For this exercise we calculated the lattice parameter a and formation energy of 9 crystals of space group Fm-3m with vdW-DF3-opt1, using Quantum ESPRESSO 7.5, and collected the results in the table. Unlike the other values, the mean atomic mass needs no calculation beyond the formula.

```
crystal   a (Å)  formation energy (eV/atom)  mean atomic mass (u)
AlAg7    8.1208                     -0.0429                    98
AlPd7    7.7652                     -0.3181                    96
Cu7Ge    7.2202                      0.0018                    65
GaCu7    7.2030                     -0.0495                    64
Cu7Si    7.1542                     -0.0402                    59
AlCu7    7.1990                     -0.0931                    59
Al7Pt    7.9137                     -0.2421                    48
Al7Ag    8.0622                     -0.0042                    37
Al7Cu    7.9101                     -0.0185                    32
```

The lattice parameter a is largest for AlAg7, at 8.1208 Å, and smallest for Cu7Si, at 7.1542 Å. Sorting the crystals by formation energy does not bring any order into the lattice parameter a. If we take only the 6 crystals that contain aluminium, we find a mean lattice parameter a of 7.8285 Å, compared with 7.1925 Å for all others.